# Worked example: the maximum gap near the Fermi level, distance to the site's neighbours and change in volume per atom of bromine-doped crystals that contain oxygen

Here we look at 11 bromine-doped crystals that contain oxygen. Their maximum gap near the Fermi level, distance to the site's neighbours and change in volume per atom, as listed below, are results of calculations with PBEsol, performed in the unnamed code.

| crystal | crystal structure | defect | max. gap near the Fermi level (eV) | mean distance to neighbours (Å) | change in volume (%) |
|---|---|---|---|---|---|
| Ag3SeNO3 | R3c | Br-doped, cell of 32 atoms | 0.5 | 1.903 | -1.8 |
| BeO | P4_2/mnm | Br-doped, cell of 64 atoms | 6.4 | 2.131 | 4.6 |
| BaZrO3 | cubic perovskite | Br-doped, cell of 40 atoms | 3.0 | 2.513 | 2.9 |
| SnO2 | Pbcn | Br-doped, cell of 24 atoms | 0.4 | 2.527 | 8.2 |
| HfO2 | P2_1/c | Br-doped, cell of 24 atoms | 3.1 | 2.539 | 4.2 |
| GeO2 | P4_12_12 | Br-doped, cell of 24 atoms | 2.0 | 2.597 | 15.0 |
| Y2TaNbO8 | C2 | Br-doped, cell of 24 atoms | 3.0 | 2.603 | 6.0 |
| La2O3 | P-3m1 | Br-doped, cell of 45 atoms | 3.4 | 2.811 | 3.8 |
| Ba4Zr3O10 | I4/mmm | Br-doped, cell of 34 atoms | 3.2 | 2.826 | 4.2 |
| LiNbO2 | P6_3/mmc | Br-doped, cell of 32 atoms | 0.6 | 2.976 | 31.7 |
| Sr2CrClO4 | Pbcm | Br-doped, cell of 32 atoms | 2.2 | 3.471 | 0.0 |

Among these crystals, the distance to the site's neighbours is largest for Br-doped Sr2CrClO4 and smallest for Br-doped Ag3SeNO3, with values of 3.471 Å and 1.903 Å respectively. We find no clear connection between change in volume per atom and distance to the site's neighbours among these crystals.